The table below lists density of states near the Fermi level, degree of spin polarisation near the Fermi level and density for 8 crystals of space group R3m that contain nickel. These are calculated values, obtained with PBE using the unnamed code. With PBE, volumes usually come out a little larger than measured, so the densities end up slightly low.

\begin{tabular}{lrrr}
\hline
crystal & DOS within 0.2 eV of the Fermi level (states/eV per atom) & degree of spin polarisation (\%) & density (g/cm³) \\
\hline
ZnNiIN & 0.41 & 41 & 6.186 \\
Fe2Co2Ni & 0.95 & 57 & 8.486 \\
Co2Ni3Cu2 & 1.03 & 66 & 8.938 \\
Co4Ni2Rh & 1.25 & 63 & 9.365 \\
Co3Ni2Pd2 & 1.31 & 72 & 9.719 \\
CrCd2NiPt2 & 1.01 & 15 & 10.242 \\
Ni2Pd2Rh3 & 1.66 & 33 & 11.095 \\
Ni2Pd2Pt3 & 1.61 & 46 & 15.070 \\
\hline
\end{tabular}

The density of states near the Fermi level and the density broadly move together here. A higher density of states near the Fermi level usually means a higher density, though not in every case. The trend does not hold everywhere. Co4Ni2Rh has a higher density of states near the Fermi level than CrCd2NiPt2 (1.25 states/eV per atom vs. 1.01 states/eV per atom), and still its density (9.365 g/cm³) is lower than that of CrCd2NiPt2 (10.242 g/cm³). Averaged over the 3 entries that contain palladium, the density is 11.961 g/cm³, compared with 8.643 g/cm³ for the remaining ones.